### Substitution energy, distance to the site's neighbours and change in volume per atom across point defects in crystals that contain zinc

Take 9 point defects in crystals that contain zinc. Their substitution energy, distance to the site's neighbours and change in volume per atom, as listed below, were obtained from PBEsol calculations in the unnamed code.

```json
[
  {"crystal": "Mg2Zn3Te5", "crystal structure": "R3m", "defect": "P-doped, cell of 40 atoms", "substitution energy (eV)": 1.64, "mean distance to neighbours (Å)": 2.4562, "change in volume (%)": -1.80},
  {"crystal": "ZnWO4", "crystal structure": "P2/c", "defect": "P-doped, cell of 24 atoms", "substitution energy (eV)": 5.91, "mean distance to neighbours (Å)": 2.2396, "change in volume (%)": 11.22},
  {"crystal": "ZnCdTeSe", "crystal structure": "Cm", "defect": "Cu-doped, cell of 24 atoms", "substitution energy (eV)": 1.04, "mean distance to neighbours (Å)": 2.5028, "change in volume (%)": -1.56},
  {"crystal": "Zn3Ga2Se6", "crystal structure": "R3", "defect": "Sb-doped, cell of 33 atoms", "substitution energy (eV)": 2.22, "mean distance to neighbours (Å)": 2.5668, "change in volume (%)": 1.29},
  {"crystal": "Mg2Zn3S5", "crystal structure": "R3m", "defect": "Sb-doped, cell of 40 atoms", "substitution energy (eV)": 4.59, "mean distance to neighbours (Å)": 2.6886, "change in volume (%)": 1.48},
  {"crystal": "MgZn4CdO6", "crystal structure": "Cm", "defect": "Mn-doped, cell of 24 atoms", "substitution energy (eV)": 0.47, "mean distance to neighbours (Å)": 2.0285, "change in volume (%)": 0.72},
  {"crystal": "ZnTe", "crystal structure": "zinc blende", "defect": "Hf-doped, cell of 32 atoms", "substitution energy (eV)": 1.99, "mean distance to neighbours (Å)": 2.7643, "change in volume (%)": 2.11},
  {"crystal": "ZnCr2Se2O2", "crystal structure": "Cm", "defect": "P-doped, cell of 28 atoms", "substitution energy (eV)": 0.98, "mean distance to neighbours (Å)": 2.3479, "change in volume (%)": -1.26},
  {"crystal": "MgZn6Te2Se5", "crystal structure": "R3m", "defect": "Sb-doped, cell of 42 atoms", "substitution energy (eV)": 2.37, "mean distance to neighbours (Å)": 2.9713, "change in volume (%)": 1.06}
]
```

The substitution energy and the change in volume per atom tend to move together. A higher substitution energy usually comes with a larger change in volume per atom. There can be exceptions. Not every pair follows this. For P-doped Mg2Zn3Te5, the substitution energy is 1.64 eV, above the 0.47 eV of Mn-doped MgZn4CdO6. But the change in volume per atom of P-doped Mg2Zn3Te5 is -1.80 %, which is smaller than the 0.72 % of Mn-doped MgZn4CdO6. In the table, P-doped ZnWO4 has the highest substitution energy. That value is 5.91 eV. At the other end sits Mn-doped MgZn4CdO6, with 0.47 eV.

All defects are taken as neutral. The energies refer to atoms exchanged with the pure elements.